## A survey of surface energy, work function, density of states near the Fermi level and mean nearest-neighbour distance in films that contain palladium

Here we compare 11 films that contain palladium in terms of their surface energy, work function, density of states near the Fermi level and mean nearest-neighbour distance. The values were computed with PBE, using the unnamed plane-wave code.

| crystal | crystal structure | film | surface energy (J/m²) | work function (eV) | DOS within 0.2 eV of the Fermi level (states/eV per atom) | mean nearest-neighbour distance (Å) |
|---|---|---|---|---|---|---|
| NiPdGe2(100) | Pmn2_1 | 5.4 Å | 1.1 | 4.35 | 0.5 | 2.38 |
| Pd4Pt2Si2Ge(110) | Amm2 | 5.2 Å | 1.3 | 4.68 | 0.5 | 2.39 |
| MnZnPd4(010) | P2_1/m | 8.3 Å | 1.4 | 4.56 | 0.4 | 2.59 |
| FePd3(110) | Pmmm | 8.9 Å | 1.4 | 4.90 | 0.8 | 2.65 |
| Mg2PdPt(010) | C2/m | 7.5 Å | 1.1 | 3.70 | 0.4 | 2.67 |
| PdBi2(010) | C2/m | 4.3 Å | 0.6 | 3.96 | 0.6 | 2.71 |
| InPd2Sb(100) | Pmma | 5.3 Å | 0.5 | 4.33 | 0.4 | 2.71 |
| AuPdSn8(100) | C222 | 9.9 Å | 0.6 | 4.23 | 0.5 | 2.77 |
| HfPdBi(110) | I4mm | 14.3 Å | 1.0 | 3.94 | 0.7 | 2.84 |
| In3Ag2Au3Pd4(010) | Imm2 | 18.9 Å | 0.9 | 4.39 | 0.4 | 2.85 |
| BaPd2BiSb(010) | Pmm2 | 12.2 Å | 0.6 | 3.69 | 0.6 | 2.86 |

There is a general tendency for the mean nearest-neighbour distance to be smaller where the surface energy is higher. One exception is In3Ag2Au3Pd4(010): its surface energy of 0.9 J/m² is higher than that of InPd2Sb(100) (0.5 J/m²), but its mean nearest-neighbour distance, 2.85 Å, is larger than the 2.71 Å of InPd2Sb(100). A useful split is between the 3 crystals that contain bismuth and the others. The mean surface energy is 0.7 J/m² for the former and 1.0 J/m² for the latter.